Computed elastic constant C33, elastic constant C44 and effective hole mass across crystals that contain aluminium

Here are 12 crystals that contain aluminium with their elastic constant C33, elastic constant C44 and effective hole mass, all calculated with rev-vdW-DF2 in VASP.

| crystal | C33 (GPa) | C44 (GPa) | hole mass (mₑ) |
|---|---|---|---|
| AlN (wurtzite) | 361.9 | 112.82 | 0.70 |
| AlBAsN (R3m) | 345.0 | 71.66 | 0.31 |
| AlSb (wurtzite) | 107.4 | 22.22 | 0.20 |
| Mg2Al2Te2S3 (P-3m1) | 53.4 | 13.64 | 0.34 |
| AlSiSe (R-3m) | 45.4 | 11.71 | 0.33 |
| AlSiTe (R-3m) | 42.0 | 12.96 | 0.30 |
| Al2TeSe (P6_3mc) | 33.0 | 7.85 | 0.33 |
| AlGePS (P3m1) | 32.2 | 10.70 | 0.39 |
| AlSiPS (P3m1) | 32.1 | 8.84 | 0.47 |
| Al2TeSe (R3m) | 30.7 | 8.35 | 0.33 |
| AlInTe2 (P-6m2) | 30.1 | 8.41 | 0.21 |
| AlSnPS (P3m1) | 29.4 | 12.85 | 0.32 |

I see no clear relation between the effective hole mass and the elastic constant C33 in this table.